**Electronic permittivity, lattice parameter a and band gap of crystals of space group I4/m that contain oxygen**

Below are electronic permittivity, lattice parameter a and band gap of 8 crystals of space group I4/m that contain oxygen, calculated with PBEsol using VASP 6.6.1. PBEsol usually underestimates band gaps compared with measurement.

\begin{tabular}{lrrr}
\hline
crystal & electronic relative permittivity & a (Å) & band gap (eV) \\
\hline
Ca2ZnMoO6 & 5.577 & 5.427 & 2.2 \\
Ca2TaGaO6 & 4.566 & 5.421 & 4.3 \\
Sr2CaMoO6 & 4.813 & 5.715 & 2.3 \\
ZrTiPb2O6 & 7.588 & 5.655 & 2.0 \\
Sr2TaAlO6 & 4.404 & 5.500 & 3.6 \\
Sr2TaInO6 & 4.501 & 5.693 & 4.2 \\
Sr2TiPbO6 & 5.818 & 5.659 & 1.7 \\
Sr2TaGaO6 & 4.560 & 5.549 & 4.1 \\
\hline
\end{tabular}

ZrTiPb2O6 tops the table in electronic permittivity with 7.588, while Sr2TaAlO6 sits at the bottom with 4.404. Where the electronic permittivity is higher, the band gap is mostly smaller. Ca2TaGaO6 breaks the pattern relative to Sr2TaAlO6, with a higher electronic permittivity (4.566 vs 4.404) but a larger band gap (4.3 eV vs 3.6 eV). In the series Sr2TaAlO6 4.404, Sr2TaGaO6 4.560, Sr2TaInO6 4.501, the electronic permittivity neither rises nor falls all the way.